All of the numbers in the following table come from calculations with PET-OMat-S, run in UPET. They give the elastic constant C33, elastic constant C44, maximum zone-centre phonon frequency without LO shift and bulk modulus of 8 crystals that contain carbon.

```
crystal,C33 (GPa),C44 (GPa),"max. phonon at Γ, no LO shift (cm⁻¹)",bulk modulus (GPa)
Ta2MoC3 (P-3m1),480.91,214.18,619.4,314.7
TiTa2CN2 (P-3m1),398.35,163.84,631.4,284.0
Hf2Ti2CrC5 (R-3m),414.36,163.94,671.0,231.1
HfTaC2 (P-6m2),546.37,137.47,648.5,218.3
Zr3Al2W3C4 (P-3m1),297.52,133.18,662.8,180.2
TaAl5Si2C4 (P-3m1),234.65,24.51,602.9,125.8
Si3Ge3SnC (R3m),156.93,38.93,543.2,78.2
VSnPbC (P3m1),122.72,21.44,531.8,63.4
```

If we sort the table by bulk modulus, Ta2MoC3 comes out on top with 314.7 GPa, and VSnPbC sits at the bottom with 63.4 GPa. There is a clear trend between the bulk modulus and the elastic constant C44. On the whole, the crystals with a higher bulk modulus also show a higher elastic constant C44. Not every pair follows the trend, however. TiTa2CN2 has a higher bulk modulus than Hf2Ti2CrC5, with 284.0 GPa compared with 231.1 GPa, but its elastic constant C44 of 163.84 GPa is lower than the 163.94 GPa of Hf2Ti2CrC5.